# Crystals of two elements, Fermi velocity and density of states near the Fermi level

For 7 crystals of two elements, we calculated the Fermi velocity and density of states near the Fermi level with LDA, using FLEUR. The results are collected in the following table. The atomic positions and cell shapes were relaxed with r2SCAN+D3(BJ) first. The mean atomic mass in the table is not a calculated result. It follows directly from the formula.

| crystal | mean Fermi velocity (×10⁵ m/s) | DOS within 0.2 eV of the Fermi level (states/eV per atom) | mean atomic mass (u) |
|---|---|---|---|
| PdBi2 (I4/mmm) | 8.41 | 0.429 | 175 |
| SnSe2 (R3m) | 5.14 | 0.350 | 92 |
| TaSe2 (R3m) | 2.64 | 0.818 | 113 |
| AlSb (R-3m) | 10.46 | 0.455 | 74 |
| CuS (rock salt) | 7.87 | 0.507 | 48 |
| VTe2 (CdI2 type) | 2.53 | 0.857 | 102 |
| TiTe2 (CdI2 type) | 4.00 | 0.514 | 101 |

Crystals with a higher Fermi velocity mostly have a lower density of states near the Fermi level. AlSb and SnSe2 go against this tendency. With a Fermi velocity of 10.46 ×10⁵ m/s, AlSb is above SnSe2 (5.14 ×10⁵ m/s), while the density of states near the Fermi level of AlSb, 0.455 states/eV per atom, is higher than that of SnSe2, 0.350 states/eV per atom. The highest density of states near the Fermi level in the table belongs to VTe2, with 0.857 states/eV per atom, and the lowest to SnSe2, with 0.350 states/eV per atom.